# Table: mean nearest-neighbour distance, Young's modulus and bulk modulus for crystals that contain indium

The table lists 14 crystals that contain indium. For each, the mean nearest-neighbour distance, Young's modulus and bulk modulus come from PET-OMat-S calculations run in UPET.

```
crystal             mean nearest-neighbour distance (Å)  Young's modulus (GPa)  bulk modulus (GPa)
LuMgIn3Tl3 (P-4m2)                               3.3150                     30                  39
Ga5In3Sb8 (I-4m2)                                2.7353                     56                  40
In3Ni2Cu2Sn (Pmm2)                               2.6034                     69                  83
GaIn2SbP2 (P3m1)                                 2.5408                     62                  49
Al2Ga2InAs5 (R3m)                                2.5010                     87                  59
InCuSe2 (Ima2)                                   2.4835                     53                  52
Ga5InP6 (Pmm2)                                   2.3972                    110                  72
Y6ScInN8 (P2/m)                                  2.3950                    260                 157
Y2ScInN4 (P2/m)                                  2.3536                    251                 165
YSc2InN4 (Cmmm)                                  2.3252                    266                 168
Sc4AlInN6 (C2)                                   2.1841                    308                 194
AlIn2SbN2 (Pm)                                   2.1663                     60                  67
ScAlInN3 (C2/c)                                  2.1376                    298                 197
GaIn2N3 (Cm)                                     2.0568                    173                 132
```

The Young's modulus is highest for Sc4AlInN6 (308 GPa) and lowest for LuMgIn3Tl3 (30 GPa). There is a tendency for the bulk modulus to be higher in crystals whose Young's modulus is higher. Not every pair follows the tendency. Ga5In3Sb8 has a higher Young's modulus than InCuSe2 (56 GPa against 53 GPa), yet its bulk modulus of 40 GPa is lower than the 52 GPa of InCuSe2. The mean Young's modulus is 277 GPa for the 5 crystals that contain scandium and 78 GPa for the remainder.

These results say nothing about whether every crystal here can be made, and some exist only on paper.